For 6 crystals of three elements I computed formation energy, density and mean nearest-neighbour distance at the r2SCAN level in GPAW. The table gives the values. Unlike the other values, the mean atomic mass follows from the formula alone.

```
crystal   structure  formation energy (eV/atom)  mean atomic mass (u)  density (g/cm³)  mean nearest-neighbour distance (Å)
Ge2SnSe3     P4/mmm                       -0.20                  83.5              5.8                                 2.82
Al3AsP2       P-3m1                       -0.34                  36.3              3.6                                 2.54
TiMoSe4        Imma                       -0.82                  76.6              5.9                                 2.55
TiTa3C4       Pm-3m                       -0.86                  79.8             12.2                                 2.22
RuBiO3          R3c                       -1.02                  71.6              9.8                                 2.11
Ti2InN     P6_3/mmc                       -1.21                  56.1              6.5                                 2.32
```

The largest mean nearest-neighbour distance in the table belongs to Ge2SnSe3 (2.82 Å), the smallest to RuBiO3 (2.11 Å). Sorting by mean nearest-neighbour distance shows a tendency: the crystals with a larger mean nearest-neighbour distance mostly have a lower density. Ge2SnSe3 and Al3AsP2 are an exception. Ge2SnSe3 has the larger mean nearest-neighbour distance (2.82 Å against 2.54 Å). Yet its density is higher, at 5.8 g/cm³ against 3.6 g/cm³.